In the unnamed code, we ran r2SCAN+SOC calculations on 6 crystals of two elements. The table holds the resulting maximum zone-centre phonon frequency without LO shift, bulk modulus and minimum optical phonon frequency.

| crystal | max. phonon at Γ, no LO shift (cm⁻¹) | bulk modulus (GPa) | min. optical phonon at Γ (cm⁻¹) |
|---|---|---|---|
| Al2Mo (P6/mmm) | 426.1 | 166.1 | −60.22 |
| NbZn2 (cubic Laves) | 329.4 | 156.1 | 106.68 |
| CdS (wurtzite) | 295.4 | 60.5 | 42.39 |
| CuAg (Pmmn) | 199.7 | 123.9 | 70.48 |
| CdSe (wurtzite) | 184.0 | 51.5 | 33.94 |
| CdTe (wurtzite) | 141.8 | 39.9 | 28.22 |

Of all crystals in the table, Al2Mo has the highest bulk modulus (166.1 GPa), and CdTe has the lowest bulk modulus (39.9 GPa). As a tendency, a crystal with a higher bulk modulus also has a higher maximum zone-centre phonon frequency without LO shift. One exception is CuAg, whose bulk modulus of 123.9 GPa is higher than the 60.5 GPa of CdS, whilst its maximum zone-centre phonon frequency without LO shift, 199.7 cm⁻¹, is lower than 295.4 cm⁻¹. Averaged over the 3 crystals that contain cadmium, the bulk modulus comes to 50.6 GPa. The other crystals average 148.7 GPa. Look at the series CdS 60.5 GPa, CdSe 51.5 GPa, CdTe 39.9 GPa. One element goes down its group from left to right, and the bulk modulus decreases every time.

A negative entry in this table is not a true negative frequency but an imaginary one. Its presence shows that the structure is not stable in this form.